The following table contains the densities of states near the Fermi level of 12 crystals of three elements. None of the values are measured. They were obtained from calculations with LDA in VASP 6.6.1. Structural relaxation was done separately, with PBEsol, before the properties were calculated. The mean atomic mass is derived from the composition given by the formula, not from any calculation.

```
crystal    structure  mean atomic mass (u)  DOS within 0.2 eV of the Fermi level (states/eV per atom)
SrAg2As2      P4/nmm                 90.64                                                      0.306
HfCo2Si2      I4/mmm                 70.51                                                      0.519
ZrHf4N5         R-3m                 87.52                                                      0.328
Mn2Fe3Co3       Pmm2                 56.78                                                      1.320
TiWN2           R-3m                 64.93                                                      0.525
TiSiGe          Fdd2                 49.53                                                      0.367
TlCu2Te2      I4/mmm                117.33                                                      0.319
AlMoGe        P3_212                 65.19                                                      0.578
BaFe2Se4        I4/m                 80.70                                                      0.800
TaNbN2          C2/m                 75.47                                                      0.191
ZrTiSi4         Amm2                 41.91                                                      0.233
ZrCuSi2       P4/nmm                 52.73                                                      0.431
```

The density of states near the Fermi level does not follow the mean atomic mass in any evident way here.